Here we compare 12 crystals of space group P2/m that contain silver. For each, the table gives the density and mean nearest-neighbour distance. These were calculated with PBEsol, using VASP.

```
crystal     density (g/cm³)  mean nearest-neighbour distance (Å)
Ag3PtSn4              9.453                                2.756
AgAu3Sb              13.489                                2.756
In2NiAg               8.541                                2.656
AgMo3                10.493                                2.640
AlCuAg2               8.544                                2.613
Cu5Ag3                9.871                                2.608
MgAgHBr2              4.767                                2.381
RbY2AgF8              4.660                                2.274
LiAgF                 5.716                                2.100
Zn2GaAgO4             6.862                                2.008
AlAgSb4O12            6.319                                2.000
Sc2CuAgO4             5.153                                1.967
```

A larger mean nearest-neighbour distance usually means a higher density in this table. The link is a tendency, not an exact one. An exception appears with In2NiAg and Cu5Ag3. Of the two, In2NiAg has the larger mean nearest-neighbour distance: 2.656 Å versus 2.608 Å. Its density, however, is lower: 8.541 g/cm³ versus 9.871 g/cm³. Likewise, compare MgAgHBr2 with Zn2GaAgO4. The mean nearest-neighbour distance of MgAgHBr2 is 2.381 Å, and that of Zn2GaAgO4 is 2.008 Å. The larger mean nearest-neighbour distance belongs to MgAgHBr2. The density of MgAgHBr2 is nevertheless lower, with 4.767 g/cm³ against 6.862 g/cm³. The highest density in the table is that of AgAu3Sb. The lowest is that of RbY2AgF8.